**Calculated band gap, density, formation energy and mean nearest-neighbour distance across crystals of space group Cm**

Listed below are 15 crystals of space group Cm, each with its band gap, density, formation energy and mean nearest-neighbour distance as calculated with r2SCAN in GPAW 26.7.0.

| crystal | band gap (eV) | density (g/cm³) | formation energy (eV/atom) | mean nearest-neighbour distance (Å) |
|---|---|---|---|---|
| TaNb2W3C5 | 0.0 | 12.7 | -0.3250 | 2.115 |
| TaW3Si5 | 0.0 | 11.1 | -0.2251 | 2.546 |
| GeSn2Pb3 | 0.0 | 7.2 | 0.1291 | 2.767 |
| MoAsP | 0.0 | 7.1 | -0.3825 | 2.459 |
| ScTa2InO8 | 3.5 | 7.0 | -2.8956 | 1.954 |
| Tl3AsSeS2 | 1.2 | 6.9 | -0.3936 | 2.605 |
| Ge2Sb2Te4S | 0.2 | 5.6 | -0.0483 | 2.702 |
| Ga8As7P | 1.1 | 5.1 | -0.4622 | 2.437 |
| In5AsP4 | 0.8 | 4.9 | -0.3872 | 2.562 |
| Al2Ga6As7P | 1.3 | 4.7 | -0.5041 | 2.436 |
| Sc2GeSnO7 | 4.3 | 4.4 | -2.6897 | 1.875 |
| Zn5SeS4 | 2.5 | 4.4 | -0.9729 | 2.337 |
| Al5Sb4As | 1.4 | 4.1 | -0.3338 | 2.592 |
| Si3GeC4 | 0.0 | 3.9 | 0.6821 | 1.765 |
| Na4Mg4Sb3P | 1.0 | 2.7 | -0.5020 | 2.803 |

In general, a higher formation energy goes with a smaller band gap, though not in every case. An exception appears with Al5Sb4As and Na4Mg4Sb3P. Although Al5Sb4As has the higher formation energy (-0.3338 eV/atom against -0.5020 eV/atom), its band gap of 1.4 eV is larger than the 1.0 eV of Na4Mg4Sb3P.